# Lattice parameter a and formation energy in crystals of space group P-3c1

We use VASP to calculate, with PBE+U, the lattice parameter a and formation energy of 14 crystals of space group P-3c1. The table collects the results.

| crystal | a (Å) | formation energy (eV/atom) |
|---|---|---|
| Li2Ta2Co2O9 | 5.02 | −2.42 |
| V2Zn4O9 | 5.14 | −1.99 |
| V2Mn2Fe2O9 | 5.17 | −2.09 |
| Ta2V2Ni2O9 | 5.21 | −2.48 |
| Ta2Co4O9 | 5.21 | −2.26 |
| Nb2V2Co2O9 | 5.23 | −2.36 |
| V2Mn4O9 | 5.26 | −2.20 |
| Mn4Ir2O9 | 5.26 | −1.63 |
| Mg2Nb2Mn2O9 | 5.29 | −2.83 |
| Ta2Mn2Ni2O9 | 5.29 | −2.44 |
| CaV2Si2O8 | 5.30 | −2.98 |
| Nb2Mn2Zn2O9 | 5.32 | −2.44 |
| Mn2Cr2Sb2O9 | 5.42 | −1.97 |
| SrNi2Ge2O8 | 5.42 | −1.81 |

The mean lattice parameter a comes to 5.15 Å for the 3 crystals that contain cobalt, against 5.28 Å for the rest. We see no clear link between the formation energy and the lattice parameter a here.